## Calculated maximum shift of a host atom, density of states near the Fermi level and defect formation energy for point defects in crystals that contain aluminium

For 13 point defects in crystals that contain aluminium, the table gives the maximum shift of a host atom, density of states near the Fermi level and defect formation energy as calculated with PBEsol. The calculations were run in VASP 6.6.1.

| crystal | crystal structure | defect | max. shift of a host atom (Å) | DOS within 0.4 eV of the Fermi level (states/eV per atom) | defect formation energy (eV) |
|---|---|---|---|---|---|
| Ti3Al8Mo | Imm2 | Ti-on-Al antisite (site 1 of 8), cell of 24 atoms | 0.0 | 0.583 | 0.06 |
| AlPd6BBi | P-6 | B interstitial, cell of 28 atoms | 0.8 | 0.277 | 0.45 |
| Al5CuWMo | P4/mmm | W-on-Mo antisite, cell of 32 atoms | 0.0 | 0.183 | 0.56 |
| Al7GaAs8 | C2/m | Al interstitial, cell of 33 atoms | 0.5 | 0.209 | 0.96 |
| TiAl3 | Cmmm | Ti vacancy, cell of 35 atoms | 0.2 | 0.536 | 1.76 |
| AlPtMo6 | Pm-3 | C interstitial, cell of 33 atoms | 0.4 | 0.616 | 2.27 |
| TiNbAl6 | Cmmm | Ti vacancy, cell of 31 atoms | 0.1 | 0.324 | 2.51 |
| AlTc2 | I4/mmm | Tc vacancy, cell of 26 atoms | 0.1 | 0.569 | 2.58 |
| ScAl2P3 | P-6m2 | Al-on-Sc antisite, cell of 24 atoms | 0.0 | 0.272 | 2.83 |
| Al3Rh | Cu3Au type | Al-on-Rh antisite, cell of 32 atoms | 0.0 | 0.326 | 2.92 |
| Al2Pt | antifluorite | C interstitial, cell of 25 atoms | 1.0 | 0.320 | 2.94 |
| AlCo | CsCl type | Co-on-Al antisite, cell of 32 atoms | 0.0 | 0.591 | 3.30 |
| Al8C3N4 | R-3m | Al-on-C antisite (6-fold site), cell of 45 atoms | 0.3 | 0.085 | 5.32 |

Knowing the maximum shift of a host atom of one of these crystals doesn't tell you much about its density of states near the Fermi level.

All defects here are neutral. Their energies refer to atoms exchanged with the pure elements.